For this screening we calculated the ionisation energy, mean nearest-neighbour distance and minimum direct gap of 14 films that contain carbon using r2SCAN as implemented in VASP, and the results are collected in the table.

```
crystal          crystal structure    film  ionisation energy (eV)  mean nearest-neighbour distance (Å)  minimum direct gap (eV)
MgC2(001)                   I4/mmm  16.9 Å                    6.98                               1.5651                    2.639
Ag2CO3(001)                 P2_1/m   9.8 Å                    6.40                               1.5728                    1.599
LiC(100)                      Immm  10.9 Å                    6.27                               1.7124                    3.821
Si4C(11-20)                    R3m   3.5 Å                    5.22                               2.0189                    0.950
MgCd2C3N6(010)                C2/m  15.5 Å                    5.06                               1.4871                    2.736
Si3Ge4C(11-20)                P3m1   3.7 Å                    5.02                               2.1484                    0.997
SrC2(110)                   I4/mmm  14.6 Å                    4.84                               1.7634                    2.289
SiC(100)                      C2/m  19.9 Å                    4.21                               1.7399                    1.044
K4HfCS6(010)                  Imm2   5.7 Å                    4.16                               2.3793                    2.261
Na2PdC2(11-20)               P-3m1   8.9 Å                    3.74                               1.8950                    0.843
MgAl2C2(10-11)               P-3m1  10.5 Å                    3.66                               2.0719                    2.072
ZrSiC2(11-20)                  R3m   9.9 Å                    3.65                               1.9337                    1.105
Ba2Li2CS(11-20)              P-6m2   6.2 Å                    2.38                               2.3443                    0.410
K2PtC2(11-20)                P-3m1  10.2 Å                    2.20                               2.0330                    0.757
```

K4HfCS6(010) stands out with the largest mean nearest-neighbour distance in the table (2.3793 Å), and MgCd2C3N6(010) has the smallest mean nearest-neighbour distance (1.4871 Å). Sorting the table by ionisation energy shows that the mean nearest-neighbour distance mostly goes the other way, so a higher ionisation energy tends to go with a smaller mean nearest-neighbour distance. Not every crystal fits, though. Si4C(11-20) has an ionisation energy of 5.22 eV against 4.21 eV for SiC(100), but its mean nearest-neighbour distance, at 2.0189 Å, is larger than the 1.7399 Å of SiC(100). Close in ionisation energy (5.06 eV and 5.02 eV), MgCd2C3N6(010) and Si3Ge4C(11-20) still end up well apart in mean nearest-neighbour distance (1.4871 Å and 2.1484 Å).